## Computed values of effective hole mass and band gap in crystals that contain chlorine

The workflow computed effective hole mass and band gap for 6 crystals that contain chlorine. It used PBE+D3 as the method and GPAW as the program. The results are collected in the following table. The calculations start from structures that had already been relaxed with PBE+D3(BJ). The mean atomic mass is fixed by the composition. The calculations play no part in it.

| crystal | hole mass (mₑ) | mean atomic mass (u) | band gap (eV) |
|---|---|---|---|
| BeCl2 (Ibam) | 3.11 | 26.64 | 6.512 |
| CdHgCl4 (C2/m) | 1.27 | 75.80 | 2.423 |
| Bi4S4BrCl3 (Pm) | 0.72 | 95.87 | 1.823 |
| Bi2S2BrCl (Pmn2_1) | 0.75 | 99.57 | 1.858 |
| Bi4S4Br3Cl (Pm) | 0.82 | 103.28 | 1.865 |
| Ag4I3Cl (P3m1) | 0.68 | 105.95 | 1.115 |

Every crystal holds the same place in the ranking by effective hole mass as in the ranking by band gap. Averaged over the 3 crystals that contain sulfur, the effective hole mass is 0.76 mₑ. Averaged over the others, it is 1.69 mₑ. PBE+D3 usually gives band gaps that are smaller than measured ones. The results say nothing about whether every crystal can be made. Some of these crystals exist only on paper.